**Crystals that contain thallium: volume per atom and formation energy**

The table lists 8 crystals that contain thallium together with their volume per atom and formation energy, as calculated with rev-vdW-DF2 in Quantum ESPRESSO. Unlike the other columns, the mean atomic mass comes straight from the formula rather than from the calculations.

| crystal | structure | mean atomic mass (u) | volume per atom (Å³) | formation energy (eV/atom) |
|---|---|---|---|---|
| Li2MgTl | Heusler | 60.6 | 19.15 | -0.2063 |
| TlSbPF | R3m | 94.0 | 23.80 | -0.7785 |
| Tl3AsSeS2 | Cm | 118.7 | 27.85 | -0.3570 |
| Tl2PbC2 | P-3m1 | 128.0 | 19.34 | 1.4816 |
| Tl2ICl | Amm2 | 142.8 | 35.53 | -0.9631 |
| Tl2SnTe3 | C2/m | 151.7 | 35.44 | -0.2004 |
| TlI | zinc blende | 165.6 | 59.72 | -0.6825 |
| TlI | rock salt | 165.6 | 42.72 | -0.8607 |

None of the other crystals reaches the volume per atom of TlI (zinc blende), which is 59.72 Å³, and none goes below that of Li2MgTl, which is 19.15 Å³. On the whole, the volume per atom follows the mean atomic mass upward, although some crystals may not fit the trend. Tl2PbC2 and TlSbPF go against this. The mean atomic mass of Tl2PbC2 is higher (128.0 u versus 94.0 u), but its volume per atom, 19.34 Å³, is smaller than the 23.80 Å³ of TlSbPF. If we take only the 3 crystals that contain iodine, their mean volume per atom is 45.99 Å³, while the rest of the table averages 25.12 Å³.